Below are elastic constant C11, electronic permittivity, longitudinal speed of sound and Debye temperature of 9 crystals that contain oxygen, calculated with PBE using VASP.

| crystal | structure | C11 (GPa) | electronic relative permittivity | longitudinal speed of sound (km/s) | elastic Debye temperature (K) |
|---|---|---|---|---|---|
| PbSb2O6 | P-31m | 211 | 4.441 | 4.8 | 343.35 |
| ScAlO3 | R3c | 362 | 4.208 | 8.8 | 762.58 |
| Li6BrClO2 | P4/mmm | 89 | 3.382 | 6.3 | 543.45 |
| GeSnO4 | F-43m | 101 | 2.580 | 6.4 | 294.82 |
| SrTi2PbO6 | I4mm | 272 | 6.281 | 4.5 | 367.38 |
| SiO2 | P4_12_12 | 58 | 2.220 | 5.7 | 559.10 |
| MgZrO3 | R-3 | 274 | 4.102 | 7.2 | 570.47 |
| MgTiO3 | cubic perovskite | 333 | 6.416 | 9.1 | 730.85 |
| Ba2TiSnO6 | P4/mmm | 259 | 5.459 | 6.5 | 528.74 |

Crystals with a higher elastic constant C11 mostly have a higher electronic permittivity too. An exception: ScAlO3 has a higher elastic constant C11 than SrTi2PbO6 (362 GPa, 272 GPa), and still its electronic permittivity is lower (4.208, 6.281). PbSb2O6 and MgZrO3 go against the trend too. The elastic constant C11 is higher for MgZrO3 (274 GPa against 211 GPa), but the electronic permittivity of MgZrO3 is lower (4.102 against 4.441). The elastic constant C11 of SrTi2PbO6 and MgZrO3 is nearly the same, 272 GPa vs 274 GPa, while the electronic permittivity is 6.281 vs 4.102. The electronic permittivity averages 6.052 over the 3 crystals that contain titanium and 3.489 over the rest. At 6.416, the electronic permittivity of MgTiO3 is the highest here. The electronic permittivity of SiO2, 2.220, is the lowest.